This table holds 9 films with (001) faces. For each one it gives the ionisation energy and electron affinity, as calculated with HSE06 in Quantum ESPRESSO. We did not relax the structures again. They had been relaxed with PBE before.

| crystal | crystal structure | film | ionisation energy (eV) | electron affinity (eV) |
|---|---|---|---|---|
| KBH4(001) | F-43m | 10.0 Å | 7.579 | 0.7 |
| CsCl(001) | – | 11 Å, Cs at the surface | 6.671 | 0.9 |
| SrS(001) | rock salt | 12.1 Å | 5.174 | 1.6 |
| Sr2Ca3Br10(001) | – | 11 Å, Sr at the surface | 6.761 | 1.7 |
| CaBr2(001) | – | 11 Å, Ca at the surface | 7.137 | 1.9 |
| ScN(001) | rock salt | 4.5 Å | 3.905 | 2.4 |
| LuN(001) | rock salt | 14.3 Å | 3.849 | 2.7 |
| AlPO4(001) | P2_1 | 9.0 Å | 9.072 | 3.7 |
| CsAg2Cl3(001) | – | 11 Å, Ag at the surface | 7.806 | 5.2 |

The ionisation energy is highest for AlPO4(001) (9.072 eV) and lowest for LuN(001) (3.849 eV). For these crystals, the ionisation energy and the electron affinity do not seem to be related.